## On the minimum direct gaps of crystals of space group I4/m

For 6 crystals of space group I4/m, the table gives the minimum direct gaps. The values come from calculations with LDA, carried out in Quantum ESPRESSO 7.5. The structures used here come from an earlier relaxation with r2SCAN. No calculation enters the mean atomic mass. It is derived from the formula of each crystal.

```json
[
  {"crystal": "Ba2NbBiO6", "minimum direct gap (eV)": 2.24, "mean atomic mass (u)": 67.3},
  {"crystal": "NbPb2BiO6", "minimum direct gap (eV)": 1.66, "mean atomic mass (u)": 81.2},
  {"crystal": "Ba2WPbO6", "minimum direct gap (eV)": 2.03, "mean atomic mass (u)": 76.2},
  {"crystal": "Sr2ZrPbO6", "minimum direct gap (eV)": 2.36, "mean atomic mass (u)": 57.0},
  {"crystal": "Ba2CaWO6", "minimum direct gap (eV)": 2.87, "mean atomic mass (u)": 59.5},
  {"crystal": "BaTiO3", "minimum direct gap (eV)": 2.55, "mean atomic mass (u)": 46.6}
]
```

Crystals with a higher mean atomic mass tend to have a smaller minimum direct gap. The tendency does not hold for Ba2CaWO6 and Sr2ZrPbO6. Although the mean atomic mass is higher for Ba2CaWO6, at 59.5 u compared with 57.0 u, its minimum direct gap of 2.87 eV is larger than the 2.36 eV of Sr2ZrPbO6. The minimum direct gap is largest for Ba2CaWO6 (2.87 eV). It is smallest for NbPb2BiO6 (1.66 eV).